**Results: elastic constant C11, minimum optical phonon frequency, maximum zone-centre phonon frequency without LO shift and bulk modulus for crystals of space group R3**

This table holds the elastic constant C11, minimum optical phonon frequency, maximum zone-centre phonon frequency without LO shift and bulk modulus of 15 crystals of space group R3, calculated with MACE-MPA-0 in MACE.

```
crystal     C11 (GPa)  min. optical phonon at Γ (cm⁻¹)  max. phonon at Γ, no LO shift (cm⁻¹)  bulk modulus (GPa)
Co4SiGe3          309                           139.33                                   371              180.98
Al4Ni3Pt          260                           115.02                                   355              164.97
La3ScO6           176                            92.74                                   522               94.61
InSnPS6            95                            90.79                                   367               49.03
NaLiNbSbS6         67                            58.81                                   335               25.77
Y3AlO6            277                           149.93                                   613              150.54
AlGa3S6           141                            63.29                                   340               88.10
BaAl2SnO6         294                           136.84                                   678              141.45
TiBe2GeO6         344                           116.44                                   710               73.39
Si5Ge2SnC4        196                            95.20                                   601              125.55
AlInO3            309                           137.60                                   623              139.73
SrAl2SnO6         315                           136.92                                   703              153.25
Sc3InO6           282                           158.53                                   607              163.79
Co3PtSi4          338                           102.44                                   377              228.83
ScAl2GaSe6        103                            67.94                                   270               65.01
```

I get the highest elastic constant C11 for TiBe2GeO6, at 344 GPa, and the lowest elastic constant C11 for NaLiNbSbS6, at 67 GPa. As a rule in this table, a higher elastic constant C11 goes together with a higher maximum zone-centre phonon frequency without LO shift. An exception is Co3PtSi4: its elastic constant C11 is higher than that of Y3AlO6 (338 GPa against 277 GPa), yet its maximum zone-centre phonon frequency without LO shift is lower (377 cm⁻¹ against 613 cm⁻¹). I split the table: the 3 crystals that contain sulfur average 101 GPa in elastic constant C11, the remaining ones 267 GPa.